The table lists the minimum direct gap and energy above the bulk of 11 single layers that contain selenium, which we calculate with r2SCAN+rVV10 in VASP.

| crystal | minimum direct gap (eV) | energy above the bulk (J/m²) |
|---|---|---|
| Ge4TeSe3 | 1.323 | 0.5 |
| MoTeSe | 1.381 | 0.4 |
| MoSeS | 1.688 | 0.4 |
| ScSbSe3 | 1.601 | 0.4 |
| WMoTe3Se | 1.279 | 0.3 |
| GeBi2Se4 | 0.628 | 0.3 |
| Sb4Te2Se3S | 1.107 | 0.3 |
| Ge2Sb4Te7Se | 0.608 | 0.3 |
| SnSb2Te2Se2 | 0.572 | 0.3 |
| Sb4Se3S3 | 1.045 | 0.3 |
| TiSn2Se2S4 | 0.917 | 0.3 |

The minimum direct gap ranges from 0.572 eV for SnSb2Te2Se2 to 1.688 eV for MoSeS. Sorting the rows by minimum direct gap shows that the energy above the bulk mostly grows along with it, so a larger minimum direct gap tends to mean a higher energy above the bulk. MoSeS and Ge4TeSe3 go against this tendency. The minimum direct gap of MoSeS is larger (1.688 eV against 1.323 eV), yet its energy above the bulk is lower (0.4 J/m² against 0.5 J/m²). The mean minimum direct gap comes to 1.449 eV for the 3 crystals that contain molybdenum and to 0.975 eV for the others.